### Calculated volume per atom and band gap for crystals that contain sulfur

This table reports the volume per atom and band gap of 19 crystals that contain sulfur, calculated with PBE using GPAW. The band gaps reported here were obtained with PBE, which usually gives smaller values than are measured.

```
crystal              volume per atom (Å³)  band gap (eV)
SrCa3S4 (Pm-3m)                    24.583           2.43
Al2S3 (R-3c)                       17.584           2.43
LiGaS2 (P-3m1)                     16.832           1.44
HfSnS4 (I-4m2)                     26.096           0.95
Ba2HfS4 (I4/mmm)                   27.985           0.85
Ge4SeS3 (R3m)                      21.703           0.35
Cu3AgRu2S6 (C2/m)                  19.779           0.00
In2SeS2 (C2)                       24.053           0.00
GeSn2S3 (P-3m1)                    23.184           0.00
Sr2TiOsS6 (I4/m)                   20.794           0.00
Li2BiSbS4 (Pmma)                   21.053           0.00
HgS (rock salt)                    21.670           0.00
Ba3Sr3Ge2S2 (P-4m2)                38.824           0.00
YS (rock salt)                     21.056           0.00
KRu2S6 (Fd-3m)                     23.078           0.00
FeS (Pnma)                         12.074           0.00
SnBiSbS4 (I-4m2)                   25.840           0.00
NaVS2 (P-3m1)                      18.345           0.00
LuS (rock salt)                    19.548           0.00
```

No clear relation between the band gap and the volume per atom is apparent in this table. Among these crystals, Ba3Sr3Ge2S2 has the largest volume per atom, 38.824 Å³, and FeS the smallest volume per atom, 12.074 Å³. On average, crystals that contain strontium (3 of them) show a volume per atom of 28.067 Å³, and the others one of 21.242 Å³.